For 10 crystals of space group Cmmm we calculated the density and volume per atom with r2SCAN in VASP, and the results are in the table below.

```
crystal  density (g/cm³)  volume per atom (Å³)
C                   3.46                   5.8
Mg3CdF8             4.37                  10.7
SiSn3O8             6.48                  10.9
Ca3MgF8             3.27                  12.5
CaCd3F8             5.54                  13.2
H                   0.12                  14.2
TiAl2               3.59                  15.7
HfMo               12.55                  18.2
Ge                  6.46                  18.7
BeTe                4.12                  27.6
```

- Sorting by density does not bring the volume per atom into any recognisable order.
- For reference, density equals mean atomic mass over volume per atom. If the mass is in u and the volume in Å³, a factor of 1.6605 converts the result to g/cm³.
- HfMo comes out with the highest density, at 12.55 g/cm³, while H has the lowest density, at 0.12 g/cm³.